Crystals of space group P4mm that contain platinum: density, elastic constant C11 and elastic constant C33

This table contains calculated values of the density, elastic constant C11 and elastic constant C33 for 14 crystals of space group P4mm that contain platinum. The calculations were made with MACE-MPA-0 in MACE 0.3.16.

| crystal | density (g/cm³) | C11 (GPa) | C33 (GPa) |
|---|---|---|---|
| MnCoNi9Pt | 10.0 | 291.39 | 290.66 |
| Fe2Co3Pt3 | 13.7 | 306.93 | 289.21 |
| FeCo3Ni3Pt | 10.6 | 286.10 | 286.55 |
| CoNiPtRu | 13.3 | 412.78 | 280.20 |
| FeNi2Pt | 12.1 | 356.11 | 274.20 |
| Fe3CoPt | 11.0 | 286.91 | 254.47 |
| Mn2FeNi4Pt | 10.3 | 206.65 | 246.85 |
| Fe2CoPt | 11.8 | 307.18 | 244.50 |
| AlNiCuPt | 10.9 | 114.81 | 222.63 |
| Ti2CuPt | 9.7 | 191.15 | 216.60 |
| CoPtRu2Si8 | 6.4 | 185.86 | 216.23 |
| Al2CoPt3 | 13.8 | 256.95 | 198.95 |
| Fe2Co2Au3Pt | 14.2 | 201.58 | 168.13 |
| Zr2ZnPt | 9.8 | 164.58 | 142.54 |

The highest elastic constant C11 in the table is found for CoNiPtRu (412.78 GPa), the lowest for AlNiCuPt (114.81 GPa). A tendency is seen for the elastic constant C33 to be higher in crystals whose elastic constant C11 is higher. This does not hold for Fe2CoPt and FeCo3Ni3Pt. The elastic constant C11 of Fe2CoPt is higher, 307.18 GPa against 286.10 GPa, while its elastic constant C33 is lower, 244.50 GPa against 286.55 GPa. A mean elastic constant C11 of 281.74 GPa is found for the 9 crystals that contain cobalt, compared with 206.66 GPa for the rest.